Computed change in volume per atom, gap between filled and empty levels and substitution energy across sulfur-doped crystals

The values below are change in volume per atom, gap between filled and empty levels and substitution energy of 11 sulfur-doped crystals, computed with HSE06 as implemented in the unnamed plane-wave code.

```
crystal,crystal structure,defect,change in volume (%),gap between filled and empty levels (eV),substitution energy (eV)
Sr5TeSe4,I4/m,"S-doped, cell of 40 atoms",-0.5,2.922,0.0
InAgSe2O8,C2/m,"S-doped, cell of 48 atoms",3.6,2.976,1.5
Ca2PtO4,Pbam,"S-doped, cell of 28 atoms",4.5,2.546,1.6
SrBi2O6,P-31m,"S-doped, cell of 27 atoms",3.4,2.034,1.9
InCuO2,R-3m,"S-doped, cell of 28 atoms",3.8,1.746,2.2
BaAl2O4,P6_322,"S-doped, cell of 42 atoms",4.5,5.289,3.2
MgVO3,Cmcm,"S-doped, cell of 40 atoms",2.0,3.330,3.6
BaTiO3,Amm2,"S-doped, cell of 40 atoms",4.3,3.476,3.8
LuVO4,I4_1/amd,"S-doped, cell of 36 atoms",3.1,3.514,4.0
TiAl2O5,Cmcm,"S-doped, cell of 48 atoms",4.6,3.859,4.7
ZrSiO4,I4_1/amd,"S-doped, cell of 48 atoms",2.4,5.117,5.3
```

Of all entries, S-doped BaAl2O4 has the largest gap between filled and empty levels, 5.289 eV, and S-doped InCuO2 the smallest, 1.746 eV. In this table, gap between filled and empty levels and substitution energy tend to rise together. Against this tendency, S-doped Sr5TeSe4 combines a larger gap between filled and empty levels than S-doped InCuO2 (2.922 eV against 1.746 eV) with a substitution energy that is lower (0.0 eV against 2.2 eV). Neutral defects are assumed throughout, and atoms are exchanged with the pure elements in computing their energies.